For 8 films that contain phosphorus I calculated the electron affinity, ionisation energy and minimum direct gap with PW91, using VASP, and the following table sets out the results. The geometries used here come from an earlier relaxation with PBEsol, which is a different method.

| crystal | crystal structure | film | electron affinity (eV) | ionisation energy (eV) | minimum direct gap (eV) |
|---|---|---|---|---|---|
| Al2AsP(11-20) | R3m | 9.9 Å | 4.7 | 5.5 | 1.276 |
| GaAlP2(11-20) | R3m | 11.6 Å | 4.4 | 5.6 | 1.692 |
| AlIn2P3(010) | Imm2 | 18.2 Å | 4.1 | 5.3 | 1.522 |
| Ga5Sb2As2P(11-20) | R3m | 8.2 Å | 4.0 | 4.8 | 1.079 |
| Al6SbAs3P2(10-10) | P31m | 18.1 Å | 3.9 | 5.3 | 1.547 |
| In3SbAsP(010) | Imm2 | 4.4 Å | 3.8 | 4.8 | 1.002 |
| In3SbP2(100) | I-4m2 | 4.3 Å | 3.7 | 4.7 | 1.057 |
| CaIn2P2(11-20) | P6_3/mmc | 8.0 Å | 3.6 | 4.0 | 0.584 |

I find the largest electron affinity for Al2AsP(11-20), at 4.7 eV, and the smallest for CaIn2P2(11-20), at 3.6 eV. If I compare two crystals from the table, the one with the larger electron affinity more often than not has the higher ionisation energy. Not every pair fits. For Al2AsP(11-20) and GaAlP2(11-20) the electron affinity is 4.7 eV and 4.4 eV, the ionisation energy 5.5 eV and 5.6 eV, so Al2AsP(11-20) has the lower ionisation energy in spite of its larger electron affinity. Of the crystals in the table, 4 contain aluminium. Their mean electron affinity is 4.3 eV, against 3.8 eV for the remaining ones.